### Crystals of space group I-42d that contain tellurium: elastic constant C13, linear thermal expansion coefficient at 300 K and lattice parameter a

Here we collect calculated elastic constant C13, linear thermal expansion coefficient at 300 K and lattice parameter a for 9 crystals of space group I-42d that contain tellurium. The calculations used PET-OMAD-S and were run in UPET 0.3.1.

| crystal | C13 (GPa) | linear thermal expansion at 300 K (×10⁻⁶/K) | a (Å) |
|---|---|---|---|
| Be2TeSe | 48 | 8 | 5.375 |
| CuBTe2 | 61 | 7 | 5.667 |
| GaCuTe2 | 44 | 8 | 5.997 |
| AlCuTe2 | 48 | 7 | 6.008 |
| InCuTe2 | 41 | 8 | 6.191 |
| LiGaTe2 | 25 | 17 | 6.286 |
| Cd2TeSe | 40 | 4 | 6.293 |
| LiAlTe2 | 26 | 13 | 6.314 |
| AgInTe2 | 33 | 11 | 6.446 |

Crystals with a higher elastic constant C13 mostly have a smaller lattice parameter a, though this is a tendency and not a strict rule. The trend does not hold for AgInTe2 and LiGaTe2. The elastic constant C13 is 33 GPa for AgInTe2 and 25 GPa for LiGaTe2, while the lattice parameter a is 6.446 Å and 6.286 Å respectively, so the lattice parameter a of AgInTe2 is larger. Down the group, the lattice parameter a shows no steady trend: AlCuTe2 6.008 Å, GaCuTe2 5.997 Å, InCuTe2 6.191 Å. The lattice parameter a ranges from 5.375 Å for Be2TeSe to 6.446 Å for AgInTe2.